Computed maximum atomic spin moment and change in volume per atom of point defects in crystals that contain antimony

We calculated the maximum atomic spin moment and change in volume per atom of 17 point defects in crystals that contain antimony with rev-vdW-DF2, using VASP 6.6.1, and collected the results in the table below.

| crystal | crystal structure | defect | max. spin moment of an atom (μB) | change in volume (%) |
|---|---|---|---|---|
| TlSbO2 | P4mm | 12.5% Zn, −2.25% biaxial strain in the (001) plane | 0.155 | −1.38 |
| SbI3Cl8 | P-1 | 11.1% Se | 0.169 | 1.52 |
| Sb2Se3 | Pnma | 6.25% Si | 0.178 | −0.76 |
| SbSI | Pnma | Se-doped, cell of 24 atoms | 0.298 | −1.63 |
| SbSeI | Pnma | 12.5% Te | 0.308 | −0.64 |
| SbI3 | R-3 | Te-doped, cell of 32 atoms | 0.323 | −1.01 |
| Ni2SbPS6 | P31m | 25% Cu | 0.444 | 0.16 |
| Sb2Te2Se | R3m | Ti-doped, cell of 35 atoms | 0.535 | −1.12 |
| GeBiSbSe4 | R3m | Ti-doped, cell of 28 atoms | 0.679 | −2.19 |
| ScGe2SbTe5 | P3m1 | Ti-doped, cell of 36 atoms | 0.695 | −0.93 |
| Ge2Sb2Te5 | P-3m1 | 12.5% Ti | 0.756 | −1.35 |
| GeSb2Se4 | R3m | 25% Ti | 0.782 | −3.32 |
| GeBi2Sb2Te7 | P3m1 | Ti-doped, cell of 36 atoms | 0.793 | −0.79 |
| BiSb3Te5Se | R3m | Ti-doped, cell of 30 atoms | 0.799 | −1.46 |
| GeSb4Te7 | P-3m1 | 25% Ti | 0.847 | −4.02 |
| VSbSe4 | P-6m2 | Sn-doped, +2% biaxial strain in the (0001) plane, cell of 24 atoms | 1.111 | 0.62 |
| Ni2SbTe2 | P6_3/mmc | 25% Mn | 3.009 | 2.73 |

Within this set of crystals, the maximum atomic spin moment showed no clear dependence on the change in volume per atom. Of the crystals listed, Ni2SbTe2 with 25% Mn had the largest maximum atomic spin moment (3.009 μB) and TlSbO2 with 12.5% Zn the smallest (0.155 μB). For the 7 crystals that contain tellurium, the mean maximum atomic spin moment came to 1.062 μB. For the remaining crystals it came to 0.445 μB.